Table of elastic constant C11, elastic constant C12 and minimum optical phonon frequency for crystals of space group P3m1

This page lists the elastic constant C11, elastic constant C12 and minimum optical phonon frequency of 7 crystals of space group P3m1. I calculated all values with CHGNet 0.3.0 in the chgnet package.

```json
[
  {"crystal": "ZrHfGeO6", "C11 (GPa)": 317.02, "C12 (GPa)": 188, "min. optical phonon at Γ (cm⁻¹)": 34},
  {"crystal": "MgCd3Sn4O8", "C11 (GPa)": 51.58, "C12 (GPa)": 48, "min. optical phonon at Γ (cm⁻¹)": -135},
  {"crystal": "MgCoO2", "C11 (GPa)": 132.25, "C12 (GPa)": 77, "min. optical phonon at Γ (cm⁻¹)": 74},
  {"crystal": "MgCdCo4O6", "C11 (GPa)": 122.72, "C12 (GPa)": 82, "min. optical phonon at Γ (cm⁻¹)": 31},
  {"crystal": "MgCo2O3", "C11 (GPa)": 137.56, "C12 (GPa)": 83, "min. optical phonon at Γ (cm⁻¹)": 63},
  {"crystal": "CsYWMoO8", "C11 (GPa)": 46.64, "C12 (GPa)": 24, "min. optical phonon at Γ (cm⁻¹)": 24},
  {"crystal": "GaInSb2", "C11 (GPa)": 42.48, "C12 (GPa)": 29, "min. optical phonon at Γ (cm⁻¹)": 25}
]
```

The highest minimum optical phonon frequency in the table belongs to MgCoO2 (74 cm⁻¹), the lowest to MgCd3Sn4O8 (-135 cm⁻¹). On the whole, minimum optical phonon frequency rises with elastic constant C11 in this table, with some exceptions. ZrHfGeO6 does not fit the trend. Compared with MgCoO2, its elastic constant C11 is higher (317.02 GPa against 132.25 GPa), while its minimum optical phonon frequency is lower (34 cm⁻¹ against 74 cm⁻¹). MgCd3Sn4O8 and GaInSb2 likewise do not fit. Of the two, MgCd3Sn4O8 has the higher elastic constant C11, 51.58 GPa as opposed to 42.48 GPa, yet I get a minimum optical phonon frequency of -135 cm⁻¹ for MgCd3Sn4O8, which is lower than the 25 cm⁻¹ of GaInSb2. Mean minimum optical phonon frequency: 56 cm⁻¹ for the 3 crystals that contain cobalt, -13 cm⁻¹ for all others.

A word on reading the table: negative values are imaginary frequencies, and a structure that has one is not stable in this form.